## Mean nearest-neighbour distance and density of states near the Fermi level of films with (111) faces

Listed below are 9 films with (111) faces with their mean nearest-neighbour distance and density of states near the Fermi level, as obtained from PBEsol calculations in the unnamed code.

| crystal | crystal structure | film | mean nearest-neighbour distance (Å) | DOS within 0.2 eV of the Fermi level (states/eV per atom) |
|---|---|---|---|---|
| Th2Sn3Pb3(111) | – | 11 Å, Sn at the surface | 3.2487 | 0.848 |
| Ag(111) | – | 12 Å, Ag at the surface | 2.8666 | 0.277 |
| CsRbSbCl6(111) | – | 12 Å, Cs at the surface | 2.7435 | 0.377 |
| Au2Ru3(111) | – | 11 Å, Au at the surface | 2.6317 | 0.791 |
| Ru(111) | – | 11 Å, Ru at the surface | 2.5995 | 1.232 |
| TiCo3(111) | – | 8 Å, Co at the surface | 2.4549 | 1.064 |
| Sc6In2O(111) | Fm-3m | 5.1 Å | 2.4034 | 1.367 |
| CoSi2(111) | fluorite | 18.4 Å | 2.2905 | 0.477 |
| MnBe3(111) | Cu3Au type | 9.3 Å | 2.1959 | 0.450 |

No clear relation between the density of states near the Fermi level and the mean nearest-neighbour distance is seen in this table. The mean nearest-neighbour distance ranges from 2.1959 Å for MnBe3(111) to 3.2487 Å for Th2Sn3Pb3(111).